Crystals of space group P3m1: calculated net spin moment per atom and formation energy

For 6 crystals of space group P3m1, the net spin moment per atom and formation energy were calculated with PBE+D3(BJ) using VASP, and the results are collected in the following table. The column for the mean atomic mass requires no calculation, as its values are determined by the chemical formula alone.

```json
[
  {"crystal": "Ti3VSe3S5", "net moment per atom (μB)": 0.1, "formation energy (eV/atom)": -1.08, "mean atomic mass (u)": 49},
  {"crystal": "VMoTe2S2", "net moment per atom (μB)": 0.1, "formation energy (eV/atom)": -0.62, "mean atomic mass (u)": 78},
  {"crystal": "V2Sn3Se8S2", "net moment per atom (μB)": 0.2, "formation energy (eV/atom)": -0.45, "mean atomic mass (u)": 77},
  {"crystal": "InCuBr4", "net moment per atom (μB)": 0.1, "formation energy (eV/atom)": -0.61, "mean atomic mass (u)": 83},
  {"crystal": "V2Se3S", "net moment per atom (μB)": 0.3, "formation energy (eV/atom)": -0.76, "mean atomic mass (u)": 62},
  {"crystal": "Nb3VSe4S4", "net moment per atom (μB)": 0.1, "formation energy (eV/atom)": -0.95, "mean atomic mass (u)": 64}
]
```

At -0.45 eV/atom, the formation energy of V2Sn3Se8S2 is highest among these crystals, and at -1.08 eV/atom, that of Ti3VSe3S5 is lowest. Sorting the crystals by formation energy reveals a general tendency for the mean atomic mass to be higher where the formation energy is higher. A counterexample is provided by V2Sn3Se8S2, whose formation energy of -0.45 eV/atom is higher than the -0.62 eV/atom of VMoTe2S2, while its mean atomic mass of 77 u is lower than that of VMoTe2S2, which is 78 u.